The Sommerfeld coefficient and maximum instantaneous d-shell moment tabulated here were calculated for 9 crystals that contain ruthenium. The calculations used PBEsol+DMFT and were run in w2dynamics. The geometries used here are not relaxed with the same method as the properties. They come from an earlier relaxation with r2SCAN. The DMFT results are for the paramagnetic state at 600 K.

```
crystal            Sommerfeld coefficient γ (mJ/(K²·mol of atoms))  max. instantaneous moment of a d shell (μB)
V7Ru (I4/mmm)                                                 3.47                                        1.914
BaSrRu2O6 (Imm2)                                              7.16                                        1.827
TiTaNbRu3 (P4mm)                                              2.24                                        1.742
Pt3Ru (P4/mmm)                                                3.41                                        1.603
IrRu (WC type)                                                2.32                                        1.591
Ta3Ru (Fm-3m)                                                 1.35                                        1.538
In2Ru (Fddd)                                                  0.21                                        1.482
BaRu2As2 (I4/mmm)                                             0.93                                        1.465
HfInIrRu (F-43m)                                              0.26                                        1.429
```

The largest maximum instantaneous d-shell moment in the table belongs to V7Ru (1.914 μB). The smallest maximum instantaneous d-shell moment belongs to HfInIrRu (1.429 μB). As a rule, though not without exceptions, the crystals with a larger Sommerfeld coefficient are also those with a larger maximum instantaneous d-shell moment. BaSrRu2O6 and V7Ru illustrate an exception: the Sommerfeld coefficient of BaSrRu2O6 (7.16 mJ/(K²·mol of atoms)) is larger than that of V7Ru (3.47 mJ/(K²·mol of atoms)), but the maximum instantaneous d-shell moment of BaSrRu2O6 (1.827 μB) is smaller than that of V7Ru (1.914 μB).